The table below lists the density of states near the Fermi level and maximum atomic spin moment of 9 point defects in crystals that contain iron, all calculated with PBEsol in GPAW 26.7.0 with local orbitals.

```
crystal  crystal structure                               defect  DOS within 0.4 eV of the Fermi level (states/eV per atom)  max. spin moment of an atom (μB)
Fe2B                I4/mcm   Fe-on-B antisite, cell of 24 atoms                                                       1.02                               1.6
FeCo2                P-3m1                             11.1% Pt                                                       1.21                               2.3
Fe                     bcc           Re-doped, cell of 32 atoms                                                       0.90                               2.3
Fe2CoPt              P-6m2                             11.1% Al                                                       1.19                               2.6
FeCo             CsCl type  Co-on-Fe antisite, cell of 32 atoms                                                       0.87                               2.6
FeCo2Si            Heusler           Ru-doped, cell of 32 atoms                                                       1.04                               2.6
Fe2TeO6           P4_2/mnm                              8.33% P                                                       0.54                               2.7
Fe2O3                 R-3c           Pb-doped, cell of 40 atoms                                                       0.77                               3.4
AlFe2O4             spinel           Ge-doped, cell of 28 atoms                                                       0.43                               3.7
```

In most cases, the crystals with a higher density of states near the Fermi level show a smaller maximum atomic spin moment. Exceptions exist. For Fe2CoPt with 11.1% Al, the density of states near the Fermi level is 1.19 states/eV per atom and the maximum atomic spin moment 2.6 μB, for Re-doped Fe they are 0.90 states/eV per atom and 2.3 μB, so the density of states near the Fermi level of Fe2CoPt with 11.1% Al is higher while its maximum atomic spin moment is larger. The table spans maximum atomic spin moment values from 1.6 μB for the Fe-on-B antisite in Fe2B up to 3.7 μB for Ge-doped AlFe2O4.